### Crystals that contain boron: density and volume per atom

For 8 crystals that contain boron, the density and volume per atom were computed at the PBE+D3(BJ) level with GPAW. The results are collected in the table. No calculation is required for the mean atomic mass, which is determined by the formula.

| crystal | structure | mean atomic mass (u) | density (g/cm³) | volume per atom (Å³) |
|---|---|---|---|---|
| AlB2PN2 | P-6m2 | 18 | 2.317 | 12.9 |
| B2AsN | Cmm2 | 28 | 3.366 | 13.6 |
| B4Sb3P | P-43m | 55 | 5.732 | 15.9 |
| InB2P3 | P-6m2 | 38 | 3.965 | 16.0 |
| InB5P6 | P-62m | 30 | 2.904 | 16.9 |
| AlB3P4 | Imm2 | 23 | 2.243 | 17.0 |
| InB2As3 | P-6m2 | 60 | 5.477 | 18.3 |
| InB2Sb3 | P-6m2 | 84 | 6.188 | 22.4 |

Crystals with a larger volume per atom tend to have a higher mean atomic mass as well. This tendency is not followed by AlB3P4 and B4Sb3P. Although AlB3P4 has the larger volume per atom (17.0 Å³ against 15.9 Å³), its mean atomic mass is lower (23 u against 55 u). For the 4 crystals that contain indium, the volume per atom averages 18.4 Å³, whereas the remaining crystals average 14.8 Å³.